Table of minimum direct gaps for crystals of space group Fm-3m that contain oxygen

Here are 10 crystals of space group Fm-3m that contain oxygen with their minimum direct gaps. The values were calculated with PBEsol, using FLEUR. For the crystal structures, a relaxation with another method, PBE, was done first. I should add that the mean atomic mass was not calculated in the runs. You get it from the formula alone.

| crystal | mean atomic mass (u) | minimum direct gap (eV) |
|---|---|---|
| K2NbBiO6 | 47.61 | 0.2 |
| TaPb2BiO6 | 90.03 | 1.0 |
| BaSrTi2O6 | 41.67 | 1.7 |
| Ba2HfTiO6 | 59.70 | 2.4 |
| KLaZr2O6 | 45.64 | 2.5 |
| ScTaPb2O6 | 73.63 | 2.5 |
| Ba2TaBiO6 | 76.06 | 2.6 |
| Ca2SbPO6 | 32.89 | 3.1 |
| BaSrHf2O6 | 67.79 | 3.6 |
| Sr2NbInO6 | 47.90 | 3.6 |

I could not find any clear connection between the minimum direct gap and the mean atomic mass in these crystals. The 3 crystals that contain bismuth have a mean minimum direct gap of 1.3 eV, the others one of 2.8 eV.